Each of the 13 crystals that contain copper in the table has its volume per atom and formation energy listed, as calculated with PBE in the unnamed code.

```
crystal        structure  volume per atom (Å³)  formation energy (eV/atom)
AlNi2Cu             P3m1                  11.7                       -0.34
Al2CuIr             Cmme                  13.6                       -0.66
Ni3Cu3Sn2           R-3m                  13.7                       -0.05
Al4Cu3              C2/m                  14.2                       -0.11
NiCuSi4             R-3m                  14.3                       -0.07
K2CuF4              C2/m                  15.9                       -2.21
InCu                R-3m                  18.6                        0.18
LaMnCuIr2As12        P-1                  18.8                       -0.35
GdCuAs2           P4/nmm                  19.3                       -0.84
CuAu5Sn2            Pmm2                  19.4                       -0.05
ScCuS2            Pmn2_1                  21.1                       -1.12
Cu2HgSnS4         Pmn2_1                  22.0                       -0.30
GaCuSe2             P3m1                  23.0                       -0.40
```

We see no clear relation between the formation energy and the volume per atom here. A mean volume per atom of 13.2 Å³ holds for the 3 crystals that contain aluminium, compared with 18.6 Å³ for the others. GaCuSe2 tops the table in volume per atom with 23.0 Å³, while AlNi2Cu comes last with 11.7 Å³.